Point defects in crystals that contain nickel: distance to the site's neighbours and change in volume per atom

To get a feel for how such data can be read, we start from a table of 8 point defects in crystals that contain nickel. Their distance to the site's neighbours and change in volume per atom were calculated with PET-OMat-S in UPET 0.3.1.

```
crystal	crystal structure	defect	mean distance to neighbours (Å)	change in volume (%)
NiO	rock salt	3.7% Au	2.27	1.629
Co5NiS8	F-43m	Au-doped, cell of 56 atoms	2.38	1.641
FeNi	P4/mmm	6.25% Cr	2.51	-0.022
CoNi2PtSi4	Pm	25% Ga	2.53	3.091
GaNi6Si	P4/mmm	16.7% Pt	2.57	6.779
Co2NiRh	Pmm2	12.5% Ru	2.58	1.760
Zr2Ni	I4/mcm	Fe-doped, cell of 24 atoms	2.71	0.112
Hf5Co4Ni	P4/mmm	20% Sc	2.78	-0.235
```

If we sort the table by change in volume per atom, GaNi6Si with 16.7% Pt comes out on top with 6.779 %, and Hf5Co4Ni with 20% Sc sits at the bottom with -0.235 %. The change in volume per atom and the distance to the site's neighbours do not seem to follow each other in any clear way for the crystals listed.